Computed minimum direct gap and volume per atom of selected crystals of space group P-43m

Listed below are the calculated minimum direct gap and volume per atom of 10 crystals of space group P-43m. The calculations were done with revTPSS in VASP 6.6.1.

| crystal | minimum direct gap (eV) | volume per atom (Å³) |
|---|---|---|
| Cd4Te3Se | 0.8 | 33.7 |
| Ga3AlAs4 | 1.0 | 22.8 |
| Sc3BePS4 | 1.4 | 19.6 |
| TaCu3S4 | 2.4 | 20.6 |
| Hf3GeO8 | 4.5 | 10.6 |
| BeBi3PS4 | 0.8 | 24.4 |
| TiSi3Ge4 | 0.6 | 22.6 |
| Hf3TiO8 | 3.5 | 10.7 |
| Sn3As4 | 0.8 | 27.5 |
| Sc3GaN4 | 1.9 | 13.9 |

Of all entries, Hf3GeO8 shows the largest minimum direct gap, at 4.5 eV, while TiSi3Ge4 shows the smallest minimum direct gap, at 0.6 eV. Looking down the table, one sees that the minimum direct gap mostly runs opposite to the volume per atom: crystals with a larger volume per atom usually have a smaller minimum direct gap. Cd4Te3Se is an exception to this trend: its volume per atom is larger than that of TiSi3Ge4 (33.7 Å³ against 22.6 Å³), yet its minimum direct gap is larger (0.8 eV against 0.6 eV).